### Table of defect formation energy, outward shift of the neighbours and maximum shift of a host atom for point defects in crystals that contain germanium

This table holds calculated values of the defect formation energy, outward shift of the neighbours and maximum shift of a host atom for 12 point defects in crystals that contain germanium. All calculations used PET-OMat-S and were run in UPET.

| crystal | crystal structure | defect | defect formation energy (eV) | mean outward shift of neighbours (Å) | max. shift of a host atom (Å) |
|---|---|---|---|---|---|
| Si2Ge3Sn | Cm | Si-on-Ge antisite (site 1 of 6), cell of 24 atoms | 0.140 | -0.04 | 0.0 |
| Ge2SiN4 | P2_1/m | Si-on-Ge antisite (site 2 of 2), cell of 28 atoms | -2.400 | -0.08 | 0.1 |
| Ge3Sn3N8 | R3 | N vacancy (next to 3 Sn), cell of 27 atoms | 0.304 | -0.18 | 0.2 |
| Ta2SiGe | Pmm2 | Ta-on-Ge antisite, cell of 32 atoms | 0.814 | 0.00 | 0.2 |
| SiGe5N8 | Pm | N vacancy (site 1 of 8), cell of 27 atoms | 2.938 | -0.03 | 0.2 |
| GePb2 | I-4m2 | Ge-on-Pb antisite (next to 2 Ge and 2 Pb), cell of 30 atoms | -0.920 | -0.22 | 0.2 |
| Si3Ge4Sn | P3m1 | Si vacancy (site 1 of 6), cell of 47 atoms | 2.481 | -0.17 | 0.2 |
| RhGe | Pnma | Ge-on-Rh antisite, cell of 32 atoms | 0.861 | 0.16 | 0.3 |
| Ti5Ge3N | P6_3/mcm | N-on-Ge antisite, cell of 36 atoms | 0.987 | -0.07 | 0.4 |
| SiGe | Pmm2 | Ge vacancy (next to 1 Ge and 3 Si), cell of 31 atoms | 3.270 | -0.33 | 0.4 |
| Si7Ge | P-43m | Si vacancy (next to 4 Si), cell of 31 atoms | 3.499 | -0.35 | 0.5 |
| GeSn2Te2S | P3m1 | Te-on-Ge antisite, cell of 24 atoms | 0.986 | 0.14 | 0.5 |

In this table, the outward shift of the neighbours and the defect formation energy show no clear relation. Of all entries, the Ge-on-Rh antisite in RhGe has the largest outward shift of the neighbours (0.16 Å), while the Si vacancy in Si7Ge has the smallest (-0.35 Å). Keep in mind that these are neutral defects, and that their energies assume atoms are exchanged with the pure elements.